**Minimum direct gaps across crystals that contain sulfur**

The numbers in this table are calculated, not measured: minimum direct gaps for 21 crystals that contain sulfur, from PW91 runs in FLEUR MaX-R8.1. The structures used here were relaxed with PBE+D3(BJ) first. Mean atomic mass comes straight from the formula, not from the calculations. One caveat: calculations of this type can't tell whether all of these crystals can be made, and some are only on paper.

```
crystal   structure  mean atomic mass (u)  minimum direct gap (eV)
Bi2Te2S         R3m                 141.0                    0.599
Bi2TeSeS        R3m                 131.3                    0.222
BiSbTe2S        R3m                 123.6                    0.183
ScBiTe2S        R3m                 108.2                    0.585
WSeS          P-6m2                  98.3                    0.963
WSeS            R3m                  98.3                    1.822
BiSCl          Pnma                  92.2                    1.874
HfPtS4         P2/m                  83.6                    0.904
HfS2      CdI2 type                  80.9                    1.776
SnSeS          P3m1                  76.6                    1.180
WMoSeS3        P3m1                  75.8                    1.615
HfSnS4        P-3m1                  70.9                    1.601
MoSeS         P-6m2                  69.0                    0.857
MoSeS           R3m                  69.0                    1.665
Sn2SeS3        P3m1                  68.8                    1.031
Sb2S3          R-3m                  67.9                    0.210
ZrHfS4         P2/m                  66.3                    0.881
TiPtS4         P2/m                  61.9                    0.349
Mo2SeS3        P3m1                  61.2                    1.314
MoS2       P6_3/mmc                  53.4                    1.703
SiSeS          P3m1                  46.4                    1.444
```

Knowing the minimum direct gap here doesn't tell you much about the mean atomic mass. The minimum direct gap runs from 0.183 eV for BiSbTe2S up to 1.874 eV for BiSCl. Splitting the table: the 4 crystals that contain tellurium average 0.397 eV in minimum direct gap, the rest 1.246 eV.